We calculated the density, maximum zone-centre phonon frequency without LO shift, shear modulus and bulk modulus of 17 crystals of space group Pmm2 with MACE-MPA-0 in MACE 0.3.16, and the table collects the results.

```
crystal	density (g/cm³)	max. phonon at Γ, no LO shift (cm⁻¹)	shear modulus (GPa)	bulk modulus (GPa)
Fe3Ni4Pd4Pt	10.6	242.61	83.53	187.7
Fe3CoNi4Pd4	9.5	231.76	83.01	181.3
Al4Ni2RhIr	8.4	342.53	78.51	194.8
BaCaHf2O6	7.3	773.34	72.28	143.8
NiIrSi2	10.1	341.47	69.44	179.0
NiCu2Ir	12.6	218.77	65.79	172.2
Co2AgIr	12.5	209.14	62.15	148.6
ZrCu6W	10.0	206.41	46.09	155.1
HfFeCoNi	10.6	205.17	44.59	149.9
Zr3Hf4Mn	10.0	158.53	32.66	77.6
LiNbSO	3.8	413.73	26.57	81.8
Mn4TeSe3	5.8	174.10	24.37	49.1
Ag3Pd3Sn2	10.3	157.27	24.19	91.1
GaIn3As3N	5.6	379.51	22.44	64.1
InCuSO	5.3	442.39	18.33	64.4
SrHgPCl	4.9	327.47	9.44	22.3
CaCdAsI	3.8	248.61	4.67	23.8
```

A higher bulk modulus tends to go with a higher density in this table. Al4Ni2RhIr and Co2AgIr go against this tendency: Al4Ni2RhIr has the higher bulk modulus (194.8 GPa against 148.6 GPa), yet its density, 8.4 g/cm³, is lower than that of Co2AgIr, 12.5 g/cm³. Fe3CoNi4Pd4 and HfFeCoNi form a further exception: Fe3CoNi4Pd4 has the higher bulk modulus (181.3 GPa against 149.9 GPa), yet its density of 9.5 g/cm³ is lower than the 10.6 g/cm³ of HfFeCoNi. A mean density of 5.5 g/cm³ holds for the 3 crystals that contain oxygen, against 8.9 g/cm³ for the rest.